**Films with (10-11) faces compared by density of states near the Fermi level, mean nearest-neighbour distance and work function**

Calculations with PBE in VASP give the density of states near the Fermi level, mean nearest-neighbour distance and work function of the 9 films with (10-11) faces collected in the table.

```
crystal        crystal structure                     film  DOS within 0.2 eV of the Fermi level (states/eV per atom)  mean nearest-neighbour distance (Å)  work function (eV)
InSn(10-11)                    –  12 Å, Sn at the surface                                                      0.462                               3.1652               4.137
Al4Co(10-11)                R-3m                    4.9 Å                                                      0.535                               2.4654               4.184
Al4Ni(10-11)                R-3m                    4.9 Å                                                      0.503                               2.4779               4.194
Ge(10-11)               P6_3/mmc                    9.3 Å                                                      0.411                               2.8371               4.335
AlCo(10-11)                 R-3m                    7.0 Å                                                      0.712                               2.4225               4.387
Sb(10-11)                   R-3m                   18.0 Å                                                      0.180                               2.9606               4.487
Ag2Au(10-11)           CdI2 type                    4.8 Å                                                      0.313                               2.9167               4.873
AgAu4(10-11)                R-3m                    7.6 Å                                                      0.299                               2.8516               4.992
Pt3Te4(10-11)               R-3m                    3.4 Å                                                      0.288                               2.5889               5.006
```

Of all the crystals listed, AlCo(10-11) has the highest density of states near the Fermi level (0.712 states/eV per atom) and Sb(10-11) the lowest (0.180 states/eV per atom). By and large, the work function falls as the density of states near the Fermi level rises in this table, so that a higher density of states near the Fermi level usually means a smaller work function.

An exception is AlCo(10-11): its density of states near the Fermi level is higher than that of InSn(10-11) (0.712 states/eV per atom against 0.462 states/eV per atom), yet its work function is larger (4.387 eV against 4.137 eV). A similar departure is seen with AgAu4(10-11) and Sb(10-11). The density of states near the Fermi level of AgAu4(10-11) is higher than that of Sb(10-11), 0.299 states/eV per atom against 0.180 states/eV per atom, but its work function, 4.992 eV, is larger than that of Sb(10-11), which is 4.487 eV. If we separate the 3 crystals that contain aluminium from the rest, we find a mean density of states near the Fermi level of 0.583 states/eV per atom for them and of 0.326 states/eV per atom for the others.